# Density, volume per atom and formation energy for a set of crystals that contain gold

The table below lists the density, volume per atom and formation energy of 18 crystals that contain gold, all calculated at the LDA level with SIESTA 5.4.2.

| crystal | structure | density (g/cm³) | volume per atom (Å³) | formation energy (eV/atom) |
|---|---|---|---|---|
| Au5W3 | Im-3m | 19.6 | 16.280 | 0.69 |
| Au3Rh | Cu3Au type | 18.2 | 15.817 | 0.19 |
| InAu5 | Pmm2 | 17.4 | 17.519 | -0.04 |
| MgZnAu6 | P4/mmm | 16.2 | 16.260 | -0.28 |
| Ag3Au3Sn2 | Pm | 13.3 | 17.978 | -0.08 |
| InAgAuPd3 | P3m1 | 13.1 | 15.626 | -0.31 |
| Mn2InAu | P4/mmm | 11.3 | 15.486 | 0.24 |
| MgScAu2 | Heusler | 11.0 | 17.470 | -0.83 |
| InAuSn | Cm | 10.5 | 22.732 | -0.09 |
| InAu2N | P4/mmm | 10.0 | 21.647 | 0.66 |
| Au8TeSe4S3 | P3m1 | 9.3 | 23.531 | 0.27 |
| In4Au | Ccce | 9.2 | 23.598 | -0.11 |
| ScAuSi | P-6m2 | 8.8 | 16.927 | -0.85 |
| YAuO2 | P6_3/mmc | 8.4 | 15.783 | -2.52 |
| Au2HgSiTe4 | I-42m | 8.0 | 29.581 | 0.14 |
| Cs3AuGe4 | Pmmn | 5.5 | 33.292 | -0.37 |
| Cs5RbAu2Ge8 | Pm | 5.5 | 32.812 | -0.36 |
| CsRbInAuCl6 | F-43m | 4.6 | 26.584 | -1.65 |

At 19.6 g/cm³, the density of Au5W3 is the highest in the table, whereas that of CsRbInAuCl6, at 4.6 g/cm³, is the lowest. In most cases, the crystal with the higher density of a given pair is the one with the smaller volume per atom.

Compare Ag3Au3Sn2 with YAuO2: the density is higher for Ag3Au3Sn2 (13.3 g/cm³, against 8.4 g/cm³), whereas the volume per atom is larger (17.978 Å³, against 15.783 Å³). The greater density of Ag3Au3Sn2 comes about despite its larger volume per atom, because its atoms are heavier on average, at 143.99 u compared with 79.47 u for YAuO2. Averaged over the 3 crystals that contain caesium, the density is 5.2 g/cm³, compared with 12.3 g/cm³ for the others.